**Calculated effective electron mass and band gap of crystals that contain lithium**

This table covers 6 crystals that contain lithium. The columns give effective electron mass and band gap, calculated with PBE in GPAW. The mean atomic mass follows directly from the formula. It was not calculated.

```
crystal        structure  electron mass (mₑ)  mean atomic mass (u)  band gap (eV)
BaLiPdH3        P6_3/mmc               0.404                  42.3          1.292
LiFeF4          I4_1/amd               4.594                  23.1          0.831
KLiS2               P3m1               0.505                  27.5          1.179
NaLiBr2           P4/mmm               0.313                  47.4          2.919
Li2ZnSnS4          I-42m               0.266                  40.8          1.744
Li4NbBi2SbO12       Imm2               0.658                  42.6          0.443
```

A larger band gap mostly goes with a smaller effective electron mass. LiFeF4 does not follow this. Its band gap is larger than that of Li4NbBi2SbO12, 0.831 eV against 0.443 eV. Yet its effective electron mass is larger: 4.594 mₑ against 0.658 mₑ. The effective electron mass is largest for LiFeF4 (4.594 mₑ) and smallest for Li2ZnSnS4 (0.266 mₑ). PBE usually gives band gaps below the measured values. Some of these crystals exist only on paper. Calculations of this kind cannot tell which ones can be made.